## Computed values of volumes per atom: crystals that contain aluminium

Listed below are 17 crystals that contain aluminium with their volumes per atom, as obtained from MACE-MPA-0 calculations in MACE 0.3.16. Mean atomic masses are taken from the formulas, not from the calculations.

| crystal | structure | mean atomic mass (u) | volume per atom (Å³) |
|---|---|---|---|
| AlGa3Sb2As2 | R3m | 78.69 | 26.78 |
| Al2Ga2AsP3 | Cm | 45.16 | 21.51 |
| AlBSbP | R3m | 47.63 | 19.96 |
| Ti4Al2CN | P-6m2 | 33.93 | 13.52 |
| ZrAl | R-3m | 59.10 | 19.84 |
| ZrTa3AlC5 | R3m | 72.11 | 11.31 |
| BaZrAl4Si2Ge2 | P2/m | 53.79 | 21.44 |
| Mg3Al | Cu3Au type | 24.97 | 20.98 |
| Zn3AlGa2In3O12 | Cm | 42.81 | 12.01 |
| NbAlO4 | I-4m2 | 30.65 | 11.97 |
| AlCu | P4/nmm | 45.26 | 13.79 |
| AlCoMo2 | F-43m | 69.45 | 13.95 |
| GdAl3Cu | I4mm | 60.35 | 18.54 |
| HfAl2PbO6 | Imm2 | 53.56 | 10.96 |
| Y2Al3GaN6 | Cm | 34.38 | 13.11 |
| Al4B4As3N5 | P3m1 | 27.87 | 12.01 |
| Al6Ni | Cmcm | 31.51 | 15.31 |

Across the table, the volume per atom ranges from 10.96 Å³ for HfAl2PbO6 to 26.78 Å³ for AlGa3Sb2As2. No clear relation between volume per atom and mean atomic mass is seen in this table.